The table below lists the mean nearest-neighbour distance and c-axis Drude plasma energy of 9 crystals of space group I4/mmm, as calculated with PBEsol in the unnamed code. The mean atomic mass requires no calculation of the kind described above, since it is fixed by the formula.

```
crystal  mean nearest-neighbour distance (Å)  mean atomic mass (u)  c-axis Drude plasma energy (eV)
Cu2Ru                                 2.5311                    76                            3.932
Cu3Pd                                 2.5722                    74                            7.462
CsO2                                  1.8522                    55                            2.541
Ag3Pd                                 2.8214                   108                            7.638
BaSi4                                 2.6540                    50                            4.788
BaNi2P2                               2.4390                    63                            3.829
Ru2Mo                                 2.6576                    99                            7.006
Au3Pd                                 2.8357                   174                            7.236
Ta3W2                                 2.7663                   182                            6.431
```

A general tendency may be observed here: the larger the mean nearest-neighbour distance, the higher, as a rule, the c-axis Drude plasma energy. One exception is Ta3W2. Its mean nearest-neighbour distance of 2.7663 Å exceeds the 2.5722 Å of Cu3Pd, while its c-axis Drude plasma energy, at 6.431 eV, is lower than that of Cu3Pd, at 7.462 eV.